## Maximum atomic spin moment, density of states near the Fermi level, work function and mean nearest-neighbour distance of films that contain boron: calculated values

We calculated the maximum atomic spin moment, density of states near the Fermi level, work function and mean nearest-neighbour distance of 7 films that contain boron with PBEsol, running the unnamed code, and the values are set out in the table below.

```
crystal            crystal structure                     film  max. spin moment of an atom (μB)  DOS within 0.2 eV of the Fermi level (states/eV per atom)  work function (eV)  mean nearest-neighbour distance (Å)
Co3B(001)                       Pnma                    4.3 Å                               1.5                                                       1.12               5.071                                1.939
FeCoB(110)                      Fmmm                    5.3 Å                               2.5                                                       0.90               4.545                                2.029
V2Mn5Fe3B10(100)                   –    7 Å, V at the surface                               2.5                                                       0.69               4.436                                1.930
Mn4BP3(100)                        –   10 Å, B at the surface                               1.8                                                       0.63               4.984                                2.170
CrB2(10-11)                   P6/mmm                    7.7 Å                               0.3                                                       0.59               5.132                                1.834
Mn5Fe3Ru2B10(100)                  –   7 Å, Ru at the surface                               2.5                                                       0.47               4.979                                1.941
Mn2Al3B10(10-11)                   –  10 Å, Mn at the surface                               2.9                                                       0.30               4.707                                1.891
```

The maximum atomic spin moment and the work function largely ran against each other: a larger maximum atomic spin moment usually came with a smaller work function. This did not hold for Mn2Al3B10(10-11) and V2Mn5Fe3B10(100). The maximum atomic spin moment of Mn2Al3B10(10-11) was larger (2.9 μB against 2.5 μB), while its work function was larger (4.707 eV against 4.436 eV).